Crystals of space group P-4m2: minimum direct gap and effective hole mass

Calculations with LDA in SIESTA supply the minimum direct gap and effective hole mass of the 13 crystals of space group P-4m2 shown below. The mean atomic mass is not a result of the calculations. It follows directly from the chemical formula.

```
crystal      minimum direct gap (eV)  hole mass (mₑ)  mean atomic mass (u)
Sc2AlInN4                        2.0            5.33                 35.97
ZrGe3O8                          1.1            1.34                 36.43
YGaN2                            1.9            1.32                 46.66
ScGaN2                           3.0            1.21                 35.67
CdPbS2                           1.3            0.72                 95.93
Al3AgAs2Se2                      1.1            0.32                 62.08
CdZnS2                           1.5            0.32                 60.48
B2PN                             0.4            0.26                 16.65
LiIn3P2Te2                       0.8            0.22                 83.57
Si7Ge                            0.6            0.20                 33.65
ZnCdSe2                          0.8            0.18                 83.93
Cd2TeSe                          0.5            0.12                107.85
CdHgS2                           0.3            0.12                 94.28
```

The largest minimum direct gap in the table belongs to ScGaN2 (3.0 eV). The smallest is that of CdHgS2 (0.3 eV). In general, a larger minimum direct gap is accompanied by a larger effective hole mass, though the relation is not strict. The tendency does not hold for ZnCdSe2 and B2PN. With a minimum direct gap of 0.8 eV, ZnCdSe2 lies above B2PN at 0.4 eV, yet the effective hole mass of ZnCdSe2 is smaller, with 0.18 mₑ against 0.26 mₑ. The mean minimum direct gap is 1.8 eV for the 4 crystals that contain nitrogen, as against 0.9 eV for the rest of the table.